### Surface energy and minimum direct gap for a set of films that contain hafnium

The surface energy and minimum direct gap in the following table were computed in the unnamed plane-wave code with PBEsol, for 10 films that contain hafnium.

| crystal | crystal structure | film | surface energy (J/m²) | minimum direct gap (eV) |
|---|---|---|---|---|
| HfSnO4(100) | Cmmm | 10.2 Å | 1.115 | 1.2 |
| ScHfTaO6(100) | P4_2nm | 7.2 Å | 1.264 | 3.5 |
| HfO2(100) | Pca2_1 | 7.8 Å | 1.482 | 4.0 |
| Hf2CN4(10-11) | P-3m1 | 14.2 Å | 1.010 | 2.7 |
| HfTiSe4(010) | Pc | 6.5 Å | 0.396 | 1.0 |
| ZrHfO4(100) | Pmmn | 8.9 Å | 1.556 | 3.2 |
| HfTiO4(001) | P2/c | 7.6 Å | 1.180 | 2.4 |
| HfSiO4(100) | Pmn2_1 | 4.5 Å | 1.617 | 3.1 |
| HfCdO3(11-20) | R3c | 8.3 Å | 1.287 | 2.2 |
| HfCu2Se3(110) | C2/m | 11.2 Å | 0.603 | 0.8 |

HfSiO4(100) has the highest surface energy in the table, 1.617 J/m², and HfTiSe4(010) the lowest, 0.396 J/m². Looking down the columns, the crystals with the larger minimum direct gap usually also have the higher surface energy. This does not hold for ScHfTaO6(100) and HfSiO4(100). Although ScHfTaO6(100) has a larger minimum direct gap, 3.5 eV against 3.1 eV, its surface energy of 1.264 J/m² is lower than the 1.617 J/m² of HfSiO4(100). For the 7 crystals that contain oxygen, the average surface energy is 1.357 J/m². For all the others it is 0.670 J/m².